Calculated maximum zone-centre phonon frequency without LO shift and effective hole mass of crystals that contain beryllium

Below are the maximum zone-centre phonon frequency without LO shift and effective hole mass of 9 crystals that contain beryllium. None of these numbers comes from experiment. They were all calculated in the unnamed plane-wave code at the PBE level.

```
crystal,"max. phonon at Γ, no LO shift (cm⁻¹)",hole mass (mₑ)
Be3HgSeS3 (P3m1),616.6,0.680
Zn3Be2Te3Se2 (R3m),520.7,0.278
Be3HgTe2S2 (R3m),587.3,0.325
BeCd2Se2S (I-4m2),471.5,0.290
La2BeSb2Te (P-6m2),726.9,0.454
Be3Cd3Se5S (P3m1),583.1,0.416
BeS (zinc blende),557.7,0.468
Be3CoO4 (I-42m),741.2,5.893
ZnBeTeSe (P3m1),490.3,0.326
```

Which crystal has the largest effective hole mass? It is Be3CoO4, at 5.893 mₑ. The smallest belongs to Zn3Be2Te3Se2, at 0.278 mₑ. The maximum zone-centre phonon frequency without LO shift and the effective hole mass tend to rise together in this table. A crystal with a higher maximum zone-centre phonon frequency without LO shift will most often have a larger effective hole mass. A few may break the pattern. The trend does not hold for every pair. Compare Be3HgTe2S2 with BeS. The maximum zone-centre phonon frequency without LO shift of Be3HgTe2S2 is 587.3 cm⁻¹, that of BeS is 557.7 cm⁻¹. But the effective hole mass of Be3HgTe2S2 is smaller, at 0.325 mₑ against 0.468 mₑ.